**Table of formation energy and density for crystals of two elements**

The table lists the formation energy and density of 9 crystals of two elements, as calculated with LDA in VASP. Mean atomic masses are taken from the chemical formula and are not results of the calculations.

| crystal | mean atomic mass (u) | formation energy (eV/atom) | density (g/cm³) |
|---|---|---|---|
| GeO2 (P4_12_12) | 34.88 | -1.9164 | 4.213 |
| CrN (P6_3/mmc) | 33.00 | -0.9842 | 7.160 |
| Al7Pd3 (Im-3m) | 50.81 | -0.5992 | 5.213 |
| Ni2Si (P6_3/mmc) | 48.49 | -0.5982 | 7.757 |
| Al2Ru3 (P-6m2) | 71.43 | -0.0359 | 7.927 |
| CsK2 (P6_3/mmc) | 70.37 | -0.0066 | 1.558 |
| BiSb (rock salt) | 165.37 | 0.0227 | 8.948 |
| TaCu5 (R-3c) | 83.11 | 0.1537 | 11.363 |
| Hg2H (CdI2 type) | 134.06 | 0.3231 | 13.518 |

Among the crystals listed, the formation energy is highest for Hg2H at 0.3231 eV/atom and lowest for GeO2 at -1.9164 eV/atom. The formation energy mostly increases along with the mean atomic mass. This does not hold for GeO2 and CrN. The mean atomic mass of GeO2 is higher, 34.88 u against 33.00 u, while its formation energy is lower, -1.9164 eV/atom against -0.9842 eV/atom.